# Values of distance to the site's neighbours and change in volume per atom for point defects in crystals that contain gallium

Calculations with PBE, performed in VASP, provide the distance to the site's neighbours and change in volume per atom of the 15 point defects in crystals that contain gallium shown below.

```
crystal      crystal structure                                           defect  mean distance to neighbours (Å)  change in volume (%)
Ga2O3                     C2/m                                         12.5% Ge                             1.84                 2.554
Al5GaN6                   P3m1                        O-doped, cell of 48 atoms                             1.96                 0.864
AlGa5N6                   P31m                                          5.56% C                             1.97                 0.746
Al2GaInN4                P-42m                                           25% Zn                             2.04                 1.935
GaAlN2                   P-4m2                                         12.5% Si                             2.22                11.515
Ga3InAs4                   R3m                       Be-doped, cell of 32 atoms                             2.33                -2.217
Ga2CdSe4                   I-4  25% Si, −0.5% biaxial strain in the (001) plane                             2.34                 1.246
AlGa4As2P3                Imm2                                         12.5% Ge                             2.47                 1.354
Ga3SbP2                   P3m1                                         16.7% Cd                             2.56                 3.046
Ga2In3As2P3                R3m                                         11.1% Si                             2.56                 0.322
GaInSbP                   P3m1                                           25% Sn                             2.60                 3.751
Ga2Pt                   I4/mmm  25% Zn, −0.8% biaxial strain in the (001) plane                             2.62                -0.421
GaBSb2                     R3m                                         14.3% Ge                             2.64                 0.481
AlGa2As2N                 Imm2                       Te-doped, cell of 30 atoms                             2.65                 2.292
V3Ga                     Pm-3n                       Zn-doped, cell of 32 atoms                             2.69                -0.144
```

Within this set, the distance to the site's neighbours does not follow the change in volume per atom in any recognizable way. The 5 crystals that contain nitrogen have a mean distance to the site's neighbours of 2.17 Å, compared with 2.46 Å for the rest.